### Table of effective hole mass, mean nearest-neighbour distance and density for crystals of space group P1

Below are calculated effective hole mass, mean nearest-neighbour distance and density for 10 crystals of space group P1. Method: PBE, program: VASP 6.6.1.

```
crystal,hole mass (mₑ),mean nearest-neighbour distance (Å),density (g/cm³)
CsRbSb4S8,1.5,2.5468,3.691
ZrHfSi2N4O2,1.4,1.7824,4.743
Ba2Se3S,1.2,2.6612,4.558
ScAl2Ga2N5,0.6,2.0541,5.305
Li2AsPSe4,0.6,2.4317,4.037
Al3GaIn2N6,0.5,1.9552,5.192
CsRbLu2Se4,0.4,3.0083,5.934
AlGa3In2AsP5,0.2,2.4282,4.181
AlGa3In2As3P3,0.1,2.4482,4.523
Ga4In4As3P5,0.1,2.4699,4.711
```

Averaged over the 4 crystals that contain indium, the effective hole mass is 0.2 mₑ. For the rest it is 0.9 mₑ. I don't see any clear relation between effective hole mass and density in this table.